# Computed volume per atom, elastic constant C33, Debye temperature and elastic constant C13 across crystals of four elements

All values below come from MACE-MPA-0 calculations in MACE and give the volume per atom, elastic constant C33, Debye temperature and elastic constant C13 of 11 crystals of four elements.

```
crystal     structure  volume per atom (Å³)  C33 (GPa)  elastic Debye temperature (K)  C13 (GPa)
NbCrMo2N4       P-3m1                  9.88      725.4                          707.4        253
Hf2Ti2VN5      I4/mmm                 10.46      383.6                          547.9        144
In2CuGeO6       P-6m2                 12.11      167.5                          352.3        124
Ti3Al2MoN2       P3m1                 13.11      343.6                          654.4        120
Sc2Ga5InN8      P-42m                 12.88      176.9                          473.1        102
Sr3Ti2NbO9     P4/mmm                 12.76      313.2                          611.5         97
TiCoSi2Ge2        R3m                 15.51      228.1                          427.6         81
La2ScInO6          R3                 14.27       89.2                          403.8         57
RbHf2GaO6      P4/mmm                 14.84      324.1                          449.1         52
Zn5HgSe3S3       P3m1                 23.07      112.0                          261.1         34
LiGaSeS          P3m1                 18.11       94.0                          308.7         17
```

The largest volume per atom belongs to Zn5HgSe3S3 (23.07 Å³), the smallest to NbCrMo2N4 (9.88 Å³). Across the table, volumes per atom and elastic constants C13 mostly move in opposite directions. Not every pair follows the rule. The volume per atom of Ti3Al2MoN2 is larger than that of Sr3Ti2NbO9, 13.11 Å³ against 12.76 Å³, yet its elastic constant C13, 120 GPa, is higher than that of Sr3Ti2NbO9, 97 GPa. Splitting the table gives a mean volume per atom of 11.58 Å³ for the 4 crystals that contain nitrogen and 15.81 Å³ for the rest.

Whether every crystal listed can be made remains open, since calculations of this kind do not show it. Some exist only on paper.